**Table: maximum atomic spin moment, density and mean nearest-neighbour distance of crystals that contain zirconium**

The table below lists the maximum atomic spin moment, density and mean nearest-neighbour distance of 11 crystals that contain zirconium, calculated with PBEsol in GPAW 26.7.0.

```
crystal             max. spin moment of an atom (μB)  density (g/cm³)  mean nearest-neighbour distance (Å)
ZrCu (CsCl type)                                0.00              7.7                                2.793
ZrVSiC (R3m)                                    0.27              5.6                                2.241
ZrCuWO6 (P4_2nm)                                0.60              7.0                                1.949
ZrMnCu2 (P4mm)                                  3.30              7.8                                2.606
ZrFe6Si3Ge3 (P3m1)                              1.31              7.4                                2.439
ZrTl2NiTe4 (I-42m)                              0.56              7.8                                2.740
ZrVN2 (P4/mmm)                                  0.72              6.8                                2.180
ZrHfV2O8 (P422)                                 0.94              6.7                                1.886
ZrHfTiNbO8 (Pmmm)                               0.25              6.3                                2.025
ZrTiCoNiO6 (R3)                                 2.50              5.6                                1.969
Zr2CoNiO6 (R3)                                  2.52              5.9                                2.031
```

Of the crystals in the table, ZrMnCu2 has the largest maximum atomic spin moment (3.30 μB) and ZrCu the smallest maximum atomic spin moment (0.00 μB). For this set of crystals, the mean nearest-neighbour distance neither rises nor falls consistently with the maximum atomic spin moment.